What follows is a table of 12 films that contain oxygen together with their ionisation energy and surface energy, each value calculated with PBEsol in Quantum ESPRESSO.

| crystal | crystal structure | film | ionisation energy (eV) | surface energy (J/m²) |
|---|---|---|---|---|
| RbKCu2O4(010) | Amm2 | 4.7 Å | 3.16 | 0.2 |
| Ba2HfO4(001) | I4/mmm | 6.7 Å | 3.76 | 0.6 |
| K2Ge2Pb2O7(10-10) | P-3 | 10.0 Å | 4.71 | 0.6 |
| LiCoSeO(11-20) | R3m | 9.4 Å | 4.62 | 1.0 |
| NaGeNO(100) | Pca2_1 | 5.6 Å | 5.61 | 1.0 |
| ZrO2(001) | I4_1/amd | 13.3 Å | 5.97 | 1.2 |
| AlIn2Cu3O6(100) | C2/m | 10.1 Å | 4.98 | 1.2 |
| TaNO(001) | C2/m | 19.2 Å | 6.10 | 1.3 |
| In2O3(0001) | P3_121 | 7.4 Å | 6.81 | 1.3 |
| SnO2(001) | Pbcn | 7.9 Å | 7.28 | 1.6 |
| AlGaO3(11-20) | R-3 | 7.3 Å | 7.06 | 1.8 |
| TiGeO4(100) | Pmn2_1 | 7.3 Å | 6.11 | 1.9 |

Looking at the ionisation energy column, SnO2(001) stands at the top with 7.28 eV, whereas RbKCu2O4(010), at 3.16 eV, has the lowest ionisation energy of the table. Comparing the columns shows that a higher surface energy mostly accompanies a higher ionisation energy, even if the pattern has exceptions. Not every pair fits the tendency. The ionisation energy of SnO2(001) (7.28 eV) is higher than that of TiGeO4(100) (6.11 eV), but the surface energy of SnO2(001), 1.6 J/m², is lower than the 1.9 J/m² found for TiGeO4(100).